Computed density, band gap and volume per atom across crystals of three elements

For 6 crystals of three elements, the density, band gap and volume per atom were calculated with PBE, using SIESTA, and the results are collected in the table.

| crystal | density (g/cm³) | band gap (eV) | volume per atom (Å³) |
|---|---|---|---|
| Ca2FeH6 (Fm-3m) | 2.72 | 1.37 | 9.64 |
| Na2CO3 (C2/m) | 2.45 | 3.90 | 11.98 |
| GaIn3P4 (Amm2) | 4.39 | 0.44 | 25.45 |
| MgZrH6 (R-3m) | 3.60 | 0.00 | 7.02 |
| HfMoP2 (Imm2) | 8.59 | 0.00 | 16.25 |
| AlGaCu6 (Pmm2) | 7.87 | 0.00 | 12.61 |

As a rule, where the band gap is larger, the density is lower. GaIn3P4 and MgZrH6 go against this tendency: GaIn3P4 has the larger band gap (0.44 eV against 0.00 eV), yet its density is higher, 4.39 g/cm³ against 3.60 g/cm³.